**Comparing densities of states near the Fermi level across crystals that contain palladium**

For 17 crystals that contain palladium, the densities of states near the Fermi level were calculated with LDA. The calculations were done in GPAW 26.7.0. The table shows the results. These calculations start from structures that had already been relaxed with PBEsol. The mean atomic mass column was not calculated. It comes from the formula of each crystal.

| crystal | structure | DOS within 0.2 eV of the Fermi level (states/eV per atom) | mean atomic mass (u) |
|---|---|---|---|
| TiPdSi2 | Pmn2_1 | 0.42 | 52.6 |
| Ni3PdSiGe3 | Pm | 0.31 | 66.1 |
| FeCo2Pd | P4/mmm | 0.94 | 70.0 |
| NiPd2PtSi4 | Pm | 0.26 | 72.4 |
| NiPdGe2 | P2_1/m | 0.33 | 77.6 |
| NiCu4PdSn2 | Pmm2 | 0.39 | 82.1 |
| Ni4AgPdSn2 | R3m | 0.61 | 85.8 |
| Pd4SiGe | P-6m2 | 0.48 | 87.7 |
| PdPtSi2 | Pmn2_1 | 0.25 | 89.4 |
| PdPtSi2 | P2_1/m | 0.25 | 89.4 |
| Pd3Ge2 | P-6m2 | 0.51 | 92.9 |
| Pd3TeSe5 | P31m | 0.40 | 93.5 |
| YCdPd | P-62m | 0.73 | 102.6 |
| Pd4GeSn | P-6m2 | 0.48 | 102.8 |
| PdSnSb2 | R3m | 0.42 | 117.2 |
| PdPtGe | Amm2 | 0.24 | 124.7 |
| Au3Pd3Sn2 | Pmm2 | 0.41 | 143.4 |

FeCo2Pd has a density of states near the Fermi level of 0.94 states/eV per atom. This is the highest density of states near the Fermi level in the table. PdPtGe has the lowest density of states near the Fermi level, at 0.24 states/eV per atom. Knowing the density of states near the Fermi level of a crystal in this table does not help much to guess its mean atomic mass. The mean density of states near the Fermi level differs between two groups. It is 0.25 states/eV per atom for the 4 crystals that contain platinum. It is 0.49 states/eV per atom for the others.